On the volume per atom and maximum zone-centre phonon frequency without LO shift of crystals of space group R3m

The table below lists the volume per atom and maximum zone-centre phonon frequency without LO shift of 9 crystals of space group R3m. All values were calculated with PBEsol using VASP 6.6.1.

| crystal | volume per atom (Å³) | max. phonon at Γ, no LO shift (cm⁻¹) |
|---|---|---|
| KNbSe3 | 26.52 | 257 |
| In5Sb3AsP | 31.43 | 290 |
| ScTlSeS | 23.62 | 291 |
| In5As2P3 | 26.50 | 323 |
| Ti2Pt2SiGe | 16.93 | 326 |
| Al3InAs4 | 24.17 | 371 |
| Na2Li2SeO | 16.53 | 442 |
| Ga2O3 | 10.28 | 692 |
| B2SbN | 11.86 | 974 |

The maximum zone-centre phonon frequency without LO shift and the volume per atom are broadly related in the opposite sense, a higher maximum zone-centre phonon frequency without LO shift usually going with a smaller volume per atom. An exception is provided by In5Sb3AsP and KNbSe3. The maximum zone-centre phonon frequency without LO shift is higher for In5Sb3AsP, at 290 cm⁻¹ compared with 257 cm⁻¹, yet the volume per atom of In5Sb3AsP is larger, at 31.43 Å³ compared with 26.52 Å³.